**Volume per atom and minimum direct gap in crystals of four elements**

For 10 crystals of four elements, the volume per atom and minimum direct gap given below were calculated with PBE, using GPAW.

| crystal | volume per atom (Å³) | minimum direct gap (eV) |
|---|---|---|
| Rb2SnI3Br3 (Fmm2) | 42.078 | 0.5 |
| RbK3SeS4 (R3m) | 32.459 | 1.4 |
| LiMn2InTe4 (I-42m) | 32.106 | 1.5 |
| NaLi4Tl3S4 (P-43m) | 25.099 | 1.4 |
| Zn5SnSe3S3 (P3m1) | 23.748 | 1.0 |
| Ti3Pt3SiGe2 (I-4m2) | 17.629 | 1.0 |
| BaSrTi2O6 (I4mm) | 12.871 | 1.8 |
| TiSiPb2O6 (P4/mmm) | 11.503 | 1.5 |
| HfTiGe2O8 (I-4m2) | 11.491 | 2.9 |
| ScAlInN3 (P3m1) | 10.969 | 2.3 |

Crystals with a larger minimum direct gap generally have a smaller volume per atom. Contrary to this tendency, the volume per atom of LiMn2InTe4 (32.106 Å³) is larger than that of Ti3Pt3SiGe2 (17.629 Å³), even though the minimum direct gap of LiMn2InTe4 (1.5 eV) is larger than that of Ti3Pt3SiGe2 (1.0 eV). Another exception concerns RbK3SeS4 and Zn5SnSe3S3. The minimum direct gap of RbK3SeS4, 1.4 eV, is larger than that of Zn5SnSe3S3, 1.0 eV, yet the volume per atom of RbK3SeS4, 32.459 Å³, is larger than that of Zn5SnSe3S3, 23.748 Å³. The 4 crystals in the table that contain titanium differ in mean volume per atom from the others: 13.373 Å³ compared with 27.743 Å³.